Computed minimum optical phonon frequency, maximum zone-centre phonon frequency without LO shift and formation energy for crystals that contain lead

For 11 crystals that contain lead, the minimum optical phonon frequency, maximum zone-centre phonon frequency without LO shift and formation energy were calculated with PBE, using VASP, and are collected in the table.

| crystal | min. optical phonon at Γ (cm⁻¹) | max. phonon at Γ, no LO shift (cm⁻¹) | formation energy (eV/atom) |
|---|---|---|---|
| Ca2ZrPbO6 (Fm-3m) | -233.6 | 803 | -2.315 |
| ScTaPb2O6 (P4/mmm) | -142.9 | 732 | -2.338 |
| SrHfTiPbO6 (F-43m) | -120.4 | 812 | -2.848 |
| Cs2GePbBr6 (P4/mmm) | -117.4 | 145 | -1.280 |
| Mg2Sn2PbS5 (I4/mmm) | -104.7 | 327 | -0.767 |
| BaSrSnPbO6 (I-4) | -90.9 | 629 | -1.947 |
| SiPb3 (P3m1) | 11.0 | 245 | 0.423 |
| MgPbTeSe (P3m1) | 30.1 | 257 | -0.649 |
| Cd2PbSe3 (P-3m1) | 32.1 | 152 | -0.508 |
| Ba2PbP2 (P-4m2) | 33.3 | 186 | -0.616 |
| LiAg2Pb (Heusler) | 72.8 | 233 | -0.126 |

Where the minimum optical phonon frequency is higher, the formation energy is usually higher too. Not all crystals follow this pattern. For Ba2PbP2, the minimum optical phonon frequency is 33.3 cm⁻¹ and thus higher than the 11.0 cm⁻¹ of SiPb3, while the formation energy of Ba2PbP2 (-0.616 eV/atom) is lower than that of SiPb3 (0.423 eV/atom). Another exception is found for SrHfTiPbO6 and Ca2ZrPbO6. Although SrHfTiPbO6 has the higher minimum optical phonon frequency (-120.4 cm⁻¹ against -233.6 cm⁻¹), its formation energy of -2.848 eV/atom is lower than that of Ca2ZrPbO6 (-2.315 eV/atom). The 4 crystals that contain oxygen have a mean formation energy of -2.362 eV/atom, against -0.503 eV/atom for the remaining crystals. The structure is not stable in this form wherever an imaginary phonon frequency is found. In the table, these frequencies are given as negative numbers.